The table lists the mean nearest-neighbour distance, density, minimum optical phonon frequency and maximum zone-centre phonon frequency without LO shift of 8 crystals that contain selenium, calculated with PET-MAD-S 1.6 in UPET.

| crystal | structure | mean nearest-neighbour distance (Å) | density (g/cm³) | min. optical phonon at Γ (cm⁻¹) | max. phonon at Γ, no LO shift (cm⁻¹) |
|---|---|---|---|---|---|
| MoSe3O12 | P4mm | 1.69 | 3.917 | −277 | 1035 |
| ZnCd2SeS2 | P3m1 | 2.48 | 4.907 | 34 | 305 |
| MoTe2Se9 | Cmmm | 2.50 | 3.868 | −289 | 297 |
| Li2Ag2TeSe | P4mm | 2.74 | 5.863 | −54 | 283 |
| Hg5SeS4 | Immm | 2.75 | 9.236 | −146 | 230 |
| Ca2TeSe | R3m | 2.90 | 3.010 | 35 | 224 |
| ZnPbSe2 | P-4m2 | 2.61 | 5.914 | 36 | 172 |
| NaAuSe | P4/nmm | 2.91 | 7.535 | −70 | 157 |

The highest maximum zone-centre phonon frequency without LO shift in the table belongs to MoSe3O12 (1035 cm⁻¹), the lowest to NaAuSe (157 cm⁻¹). Most crystals with a larger mean nearest-neighbour distance show a lower maximum zone-centre phonon frequency without LO shift, although the pattern is not strict. Against this tendency, Hg5SeS4 combines a larger mean nearest-neighbour distance than ZnPbSe2 (2.75 Å against 2.61 Å) with a maximum zone-centre phonon frequency without LO shift that is higher (230 cm⁻¹ against 172 cm⁻¹). A negative frequency in the table stands for an imaginary mode, which indicates that the structure is not stable as given.